## Sheets that contain sulfur: calculated effective hole mass, effective electron mass and band gap

For 7 sheets that contain sulfur, the effective hole mass, effective electron mass and band gap listed in the table are results of calculations carried out with GPAW with local orbitals at the LDA level. The crystal structures used here had previously been relaxed with r2SCAN+D3(BJ).

<table>
<tr><th>crystal</th><th>form</th><th>hole mass (mₑ)</th><th>electron mass (mₑ)</th><th>band gap (eV)</th></tr>
<tr><td>GaIn3Se3S</td><td>2 layers</td><td>2.284</td><td>0.2</td><td>0.952</td></tr>
<tr><td>Mo2SeS3</td><td>2 layers</td><td>1.122</td><td>0.5</td><td>0.904</td></tr>
<tr><td>Sn2SeS3</td><td>2 layers</td><td>0.451</td><td>0.3</td><td>0.921</td></tr>
<tr><td>SnSeS</td><td>2 layers</td><td>0.702</td><td>0.3</td><td>0.771</td></tr>
<tr><td>HfPtSe2S2</td><td>single layer</td><td>0.283</td><td>0.4</td><td>0.483</td></tr>
<tr><td>MoS2</td><td>3 layers</td><td>0.811</td><td>0.4</td><td>0.953</td></tr>
<tr><td>Hf2SnS6</td><td>2 layers</td><td>0.343</td><td>0.4</td><td>0.809</td></tr>
</table>

At one end of the range of band gaps stands MoS2 with 0.953 eV, at the other HfPtSe2S2 with 0.483 eV. On the whole, the band gap and the effective hole mass rise together: where the band gap is larger, the effective hole mass is usually larger too. One departure from the trend concerns Sn2SeS3 and Mo2SeS3. Although the band gap of Sn2SeS3 is larger, at 0.921 eV compared with 0.904 eV, its effective hole mass is smaller, 0.451 mₑ against 1.122 mₑ. With almost matching band gaps of 0.952 eV and 0.953 eV, GaIn3Se3S and MoS2 nonetheless differ distinctly in effective hole mass (2.284 mₑ versus 0.811 mₑ).